### A table of band gaps for crystals with the cubic perovskite structure

For 7 crystals with the cubic perovskite structure we list here the band gaps, which were obtained from calculations with PBE0, carried out in the unnamed code. Unlike the other columns, the mean atomic mass requires no calculation of this kind, since it is fixed by the formula alone.

| crystal | mean atomic mass (u) | band gap (eV) |
|---|---|---|
| CsHgBr3 | 114.64 | 0.0 |
| BaLiF3 | 40.25 | 9.5 |
| KMgF3 | 24.08 | 10.4 |
| CsPbBr3 | 115.96 | 2.9 |
| RbZnF3 | 41.57 | 7.0 |
| CsPbCl3 | 89.29 | 3.2 |
| CsPbF3 | 79.42 | 4.6 |

The band gap broadly moves against the mean atomic mass, so that crystals whose mean atomic mass is higher tend to have a band gap that is smaller. The tendency does not hold everywhere. Compared with CsHgBr3, CsPbBr3 has the higher mean atomic mass (115.96 u against 114.64 u) but a band gap that is larger, 2.9 eV against 0.0 eV. The series CsPbF3 4.6 eV, CsPbCl3 3.2 eV, CsPbBr3 2.9 eV differs only in one element, taken from successively lower rows of the same group, and the band gap drops at every step. Averaged over the 4 crystals that contain caesium, the band gap comes to 2.7 eV, compared with 9.0 eV for the remainder. Of the crystals listed, KMgF3 has the largest band gap, 10.4 eV, and CsHgBr3 the smallest, at 0.0 eV.